Calculated lattice parameter b, Young's modulus, lattice parameter c and density for crystals of space group Fmm2 that contain tin

This table holds the lattice parameter b, Young's modulus, lattice parameter c and density of 8 crystals of space group Fmm2 that contain tin, calculated with GFN1-xTB in tblite.

<table>
<tr><th>crystal</th><th>b (Å)</th><th>Young's modulus (GPa)</th><th>c (Å)</th><th>density (g/cm³)</th></tr>
<tr><td>Si4Ge3Sn</td><td>8.1868</td><td>93.97</td><td>11.423</td><td>3.92</td></tr>
<tr><td>Si4GeSn3</td><td>8.4456</td><td>72.47</td><td>11.758</td><td>4.38</td></tr>
<tr><td>Si2Ge3Sn3</td><td>8.4867</td><td>67.47</td><td>11.861</td><td>4.92</td></tr>
<tr><td>Si2Ge4SnPb</td><td>8.5007</td><td>64.61</td><td>11.915</td><td>5.25</td></tr>
<tr><td>Si2GeSn</td><td>9.8166</td><td>60.31</td><td>10.325</td><td>3.96</td></tr>
<tr><td>Ge3Sn</td><td>10.0107</td><td>54.15</td><td>10.349</td><td>5.13</td></tr>
<tr><td>SiSn3</td><td>10.7662</td><td>42.19</td><td>10.678</td><td>4.97</td></tr>
<tr><td>Si9Ge2Sn</td><td>11.9928</td><td>79.44</td><td>10.005</td><td>2.96</td></tr>
</table>

Sorting by Young's modulus roughly reverses the order by density, since higher Young's moduli tend to come with lower densities. I note Si2Ge3Sn3 against Si2GeSn as an exception: the Young's modulus is 67.47 GPa vs. 60.31 GPa, so the Young's modulus of Si2Ge3Sn3 is higher, while its density, 4.92 g/cm³, is higher than the 3.96 g/cm³ I get for Si2GeSn. The density ranges from 2.96 g/cm³ for Si9Ge2Sn to 5.25 g/cm³ for Si2Ge4SnPb.